## Computed distance to the site's neighbours and change in volume per atom for point defects in crystals that contain silicon

Here we look at 16 point defects in crystals that contain silicon. For each one, r2SCAN calculations in the unnamed code gave the distance to the site's neighbours and change in volume per atom shown in the table.

| crystal | crystal structure | defect | mean distance to neighbours (Å) | change in volume (%) |
|---|---|---|---|---|
| TiTaSi2Ge2 | C2 | Hf-doped, cell of 36 atoms | 2.920 | 0.86 |
| V3Si | P4_2/mmc | 16.7% Ta, +1.5% biaxial strain in the (001) plane | 2.770 | 3.68 |
| ZrSi2 | Cmcm | 5% Ge | 2.742 | 0.46 |
| TiSi2 | Fddd | As-doped, cell of 36 atoms | 2.697 | 0.49 |
| Co2SiGe | P2_1 | 12.5% Sb | 2.681 | 2.91 |
| Mg2Si | antifluorite | Cu-doped, cell of 48 atoms | 2.676 | −1.07 |
| SiGe | zinc blende | Bi-doped, cell of 32 atoms | 2.656 | 1.97 |
| Si7Ge4Sn | Cm | Sb-doped, cell of 24 atoms | 2.642 | 1.74 |
| CdCu2SiTe4 | I-42m | Se-doped, cell of 32 atoms | 2.495 | −1.32 |
| NbReSi | P-62m | Al-doped, cell of 27 atoms | 2.469 | 0.60 |
| Si3Ge5Sn2 | Imm2 | Al-doped, cell of 30 atoms | 2.469 | 0.72 |
| Si3Ge2C | Cm | As-doped, cell of 36 atoms | 2.411 | 4.05 |
| CoNi4Si10 | Immm | 25% Cu | 2.379 | 2.64 |
| Si | Cmcm | 1.67% Be | 2.279 | −0.82 |
| SiC | P6_3mc | As-doped, cell of 72 atoms | 2.206 | 2.14 |
| SiO2 | P4_12_12 | 12.5% Fe | 1.765 | 0.49 |

- The largest change in volume per atom in the table belongs to As-doped Si3Ge2C (4.05 %), the smallest to Se-doped CdCu2SiTe4 (−1.32 %).
- The change in volume per atom does not follow the distance to the site's neighbours in any clear way here.
- With 2.770 Å and 2.742 Å, V3Si with 16.7% Ta and ZrSi2 with 5% Ge are close in distance to the site's neighbours, yet their change in volume per atom is quite different, 3.68 % and 0.46 %.